# Calculated minimum optical phonon frequency, elastic constant C11 and lattice parameter a of crystals with the cubic perovskite structure that contain oxygen

The table lists the minimum optical phonon frequency, elastic constant C11 and lattice parameter a of 17 crystals with the cubic perovskite structure that contain oxygen. The values were calculated with PET-OMAD-S in UPET 0.3.1.

```
crystal  min. optical phonon at Γ (cm⁻¹)  C11 (GPa)   a (Å)
BaPbO3                                26      219.0  4.2958
BaZrO3                                90      304.1  4.1829
PbZrO3                              −141      313.4  4.1396
SrZrO3                               −84      327.9  4.1278
BaSnO3                               120      275.6  4.1258
SrHfO3                               −50      355.2  4.0966
BaTaO3                               114      377.8  4.0747
SnPbO3                              −119      282.9  4.0738
SrSnO3                                54      302.2  4.0588
BaWO3                                119      352.2  4.0286
CaSnO3                              −143      313.0  4.0195
SrTaO3                                60      395.4  4.0176
KTaO3                                108      428.9  3.9851
BaTiO3                              −191      295.9  3.9745
SrWO3                                 79      377.5  3.9714
CaWO3                                −89      393.3  3.9358
CaTiO3                              −131      355.0  3.8397
```

The lowest minimum optical phonon frequency is found for BaTiO3, with −191 cm⁻¹. The highest is found for BaSnO3, with 120 cm⁻¹. In this table, the minimum optical phonon frequency and the elastic constant C11 show no clear relation. The table lists imaginary phonon frequencies as negative numbers. A structure with such a frequency is not stable in the form shown.